## Density of states near the Fermi level and maximum atomic spin moment of films with (10-10) faces from calculation

Below are 7 films with (10-10) faces. Their density of states near the Fermi level and maximum atomic spin moment come from WC calculations carried out in SIESTA. The structures used here had first been relaxed with PBE.

| crystal | crystal structure | film | DOS within 0.2 eV of the Fermi level (states/eV per atom) | max. spin moment of an atom (μB) |
|---|---|---|---|---|
| Ti3TlAg2Ge3(10-10) | – | 12 Å, Tl at the surface | 0.9 | 0.18 |
| Ti3ZnAg2Ge3(10-10) | – | 12 Å, Zn at the surface | 0.7 | 0.56 |
| TiAgGe(10-10) | – | 12 Å, Ag at the surface | 0.8 | 0.91 |
| Ti3Ag2PdGe3(10-10) | – | 12 Å, Pd at the surface | 0.7 | 0.91 |
| NiPd5(10-10) | P-3m1 | 4.8 Å | 1.8 | 0.96 |
| ZnCo(10-10) | NiAs type | 4.5 Å | 1.0 | 1.54 |
| MnNiTe2(10-10) | P-3m1 | 14.1 Å | 0.5 | 4.10 |

The maximum atomic spin moment does not follow the density of states near the Fermi level in any clear way here. Of all entries, NiPd5(10-10) has the highest density of states near the Fermi level (1.8 states/eV per atom) and MnNiTe2(10-10) has the lowest (0.5 states/eV per atom).